The following table collects elastic constant C44 and elastic constant C33 for 21 crystals that contain iron. These are calculated values, obtained with PET-OMat-S using UPET 0.3.1.

```
crystal      structure  C44 (GPa)  C33 (GPa)
NaFeNiAs2        I-4m2      12.35      43.30
FeCo2Pd2           R3m      12.95     296.84
FeSe         NiAs type      17.03     144.16
VFe2         CdI2 type      27.81     359.15
ZnFeC2O6           R-3      36.41     140.18
Ta4Fe2IrOs        R-3m      46.69     338.21
FeCuSi4           R-3m      52.40     161.41
LuFeCoO4           R3m      60.10     199.42
ThAl8Fe4        I4/mmm      63.17     268.02
CdFe2Co4Si        R-3m      72.07     276.29
Ti4CrFe2Ni         R3m      79.05     243.61
Zn2FeW          P4/mmm      83.97     185.62
SrFe2PbO6       P4/mmm      87.06     211.79
Fe5Co2Ni2Pd     P4/mmm      93.24     228.02
Fe2NiRh         P4/mmm      93.40     262.86
CeFeRuP2         I-4m2      94.15     116.17
Fe2NiIr         P4/mmm      97.05     266.19
Fe5Co2Ni2Pt     P4/mmm      98.06     228.27
FePdRh2           P4mm     105.35     243.75
Fe4Ni2PdPt      P4/mmm     112.28     286.08
MnFe2Co           P4mm     115.13     216.18
```

Of all the crystals listed, VFe2 has the highest elastic constant C33, at 359.15 GPa. The lowest elastic constant C33 belongs to NaFeNiAs2, at 43.30 GPa. Knowing the elastic constant C33 of a crystal here tells us little about its elastic constant C44.